We calculated the change in volume per atom and distance to the site's neighbours of 9 point defects in crystals that contain nitrogen with PET-OMAD-S. The calculations were run in UPET 0.3.1. The results are in the table.

| crystal | crystal structure | defect | change in volume (%) | mean distance to neighbours (Å) |
|---|---|---|---|---|
| Al2B3N5 | Cm | 6.67% C | 0.98 | 1.5345 |
| WN | wurtzite | O-doped, cell of 36 atoms | -0.19 | 2.0872 |
| Ti3NbN4 | Cmmm | 6.25% C | 0.45 | 2.0884 |
| TiN | rock salt | Rh-doped, cell of 32 atoms | 0.53 | 2.1246 |
| Sc3Ga2InN6 | Cm | Zn-doped, cell of 24 atoms | 0.39 | 2.2209 |
| HfTi2CN2 | Immm | 10% Bi, −0.8% biaxial strain in the (100) plane | 2.80 | 2.3311 |
| Ge3N4 | Fd-3m | Se-doped, cell of 28 atoms | 6.02 | 2.3469 |
| TaW2N3 | P-6m2 | 16.7% O | 13.58 | 2.4166 |
| YInN2 | P-3m1 | 16.7% O | 1.70 | 2.4543 |

In the table, the distance to the site's neighbours ranges from 1.5345 Å for Al2B3N5 with 6.67% C to 2.4543 Å for YInN2 with 16.7% O. So YInN2 with 16.7% O has the largest distance to the site's neighbours and Al2B3N5 with 6.67% C the smallest distance to the site's neighbours. The change in volume per atom and the distance to the site's neighbours tend to rise together. A crystal with a larger change in volume per atom usually has a larger distance to the site's neighbours too. The trend does not hold for Al2B3N5 with 6.67% C and Zn-doped Sc3Ga2InN6. Al2B3N5 with 6.67% C has a change in volume per atom of 0.98 % and Zn-doped Sc3Ga2InN6 one of 0.39 %. Still, the distance to the site's neighbours of Al2B3N5 with 6.67% C is smaller: 1.5345 Å against 2.2209 Å.